Listed below are 8 crystals of space group P-3m1 with their transverse speed of sound, Poisson's ratio, longitudinal speed of sound and elastic constant C13, each worked out in SIESTA 5.4.2 with RPBE.

| crystal | transverse speed of sound (km/s) | Poisson's ratio | longitudinal speed of sound (km/s) | C13 (GPa) |
|---|---|---|---|---|
| GaInCu2O4 | 2.4 | 0.3676 | 5.2 | 78.3 |
| Lu2Mg9Sc | 2.1 | 0.3337 | 4.2 | 14.2 |
| HfMoN2 | 4.0 | 0.2281 | 6.7 | 161.3 |
| CdPb2S3 | 1.9 | 0.3110 | 3.6 | 39.6 |
| TiMoN2 | 5.4 | 0.2185 | 8.9 | 156.1 |
| CdPb2Se3 | 1.6 | 0.3108 | 3.1 | 32.4 |
| ScGaCu2O4 | 3.0 | 0.3409 | 6.1 | 82.7 |
| CdPb2Te3 | 1.6 | 0.2911 | 2.9 | 28.0 |

Of all the crystals in the table, HfMoN2 has the highest elastic constant C13 at 161.3 GPa, while Lu2Mg9Sc has the lowest elastic constant C13 at 14.2 GPa. A higher elastic constant C13 mostly goes with a higher longitudinal speed of sound here, although the trend is not strict. Not all crystals follow this pattern. The elastic constant C13 is higher for CdPb2Se3 (32.4 GPa) than for Lu2Mg9Sc (14.2 GPa), whereas the longitudinal speed of sound of CdPb2Se3 (3.1 km/s) is lower than that of Lu2Mg9Sc (4.2 km/s). The 3 crystals that contain lead have a mean elastic constant C13 of 33.3 GPa. The others average 98.5 GPa. CdPb2S3 39.6 GPa, CdPb2Se3 32.4 GPa, CdPb2Te3 28.0 GPa: along this series, where one element moves down its group, the elastic constant C13 falls at every step.